The table lists the formation energy and minimum direct gap of 18 crystals that contain selenium, as calculated with PBE in VASP. The column of mean atomic mass requires no calculation, as it is determined by the formula.

\begin{tabular}{lrrrr}
\hline
crystal & structure & mean atomic mass (u) & formation energy (eV/atom) & minimum direct gap (eV) \\
\hline
Zn2BeSeS2 & P3m1 & 47.14 & -0.77 & 1.86 \\
MgZn3SeS3 & Pm & 49.45 & -0.92 & 1.93 \\
NaAsSeS & R3m & 52.24 & -0.52 & 1.57 \\
Hf2SeSF4 & P4/mmm & 68.00 & -2.75 & 1.29 \\
Zn4CdSe5 & I-4m2 & 76.88 & -0.68 & 0.93 \\
CaHgGeSe3 & P-6 & 91.70 & -0.58 & 1.38 \\
CsScTeSe & Pmm2 & 96.11 & -1.21 & 1.68 \\
Zn2Pb2Se3S & Pm & 101.77 & -0.47 & 0.60 \\
Cs5NaSe3 & P-62m & 102.72 & -0.96 & 1.17 \\
MgHg3Sn2Se8 & C2 & 106.80 & -0.40 & 0.41 \\
Cd2Pb3Se2S3 & R3m & 110.05 & -0.51 & 0.69 \\
Sb2Te2Se & Cm & 115.54 & -0.17 & 0.21 \\
SnPb4Se3S2 & R-3m & 124.85 & -0.53 & 0.25 \\
NbTl6AsSe8 & P-43m & 126.62 & -0.42 & 1.16 \\
MgPb4Te2Se3 & Cm & 134.52 & -0.58 & 0.92 \\
Pb4TeSeS2 & I-4m2 & 137.44 & -0.48 & 0.24 \\
CdPb4Te2Se3 & Cm & 143.33 & -0.47 & 0.69 \\
Pb2TeSe & R-3m & 155.24 & -0.49 & 0.64 \\
\hline
\end{tabular}

In most cases, the crystals with a larger minimum direct gap are those with a lower formation energy. An exception is found in NbTl6AsSe8 and SnPb4Se3S2: although the minimum direct gap of NbTl6AsSe8 is larger (1.16 eV against 0.25 eV), its formation energy is higher than that of SnPb4Se3S2 (−0.42 eV/atom against −0.53 eV/atom).

Among these crystals, the minimum direct gap of MgZn3SeS3 is the largest, at 1.93 eV. That of Sb2Te2Se is the smallest, at 0.21 eV. The mean minimum direct gap is 0.58 eV for the 7 crystals that contain lead and 1.24 eV for the others.